### Band gaps for a set of crystals of space group I4/m

For 12 crystals of space group I4/m, the following table gives the band gaps as calculated with TPSS in VASP. The calculations start from crystal structures relaxed with PBE. The formula fixes the mean atomic mass, so this column does not depend on the calculations.

```
crystal,mean atomic mass (u),band gap (eV)
Sr2TaBiO6,66.12,2.77
MgMoPb2O6,63.06,1.51
Sr2PtTeO6,59.39,0.15
Sr2VBiO6,53.12,0.88
Sr2CuWO6,51.86,0.00
Sr2ZrSnO6,48.12,4.05
Sr2NbRuO6,46.52,0.00
MgCd2MoO6,44.11,1.90
Sr2TiRuO6,42.02,0.00
Sr2MgMoO6,39.15,2.22
Sc4InN5,36.47,1.01
Ca2MgMoO6,29.64,2.41
```

Comparing the band gap with the mean atomic mass, we see no consistent pattern in this table.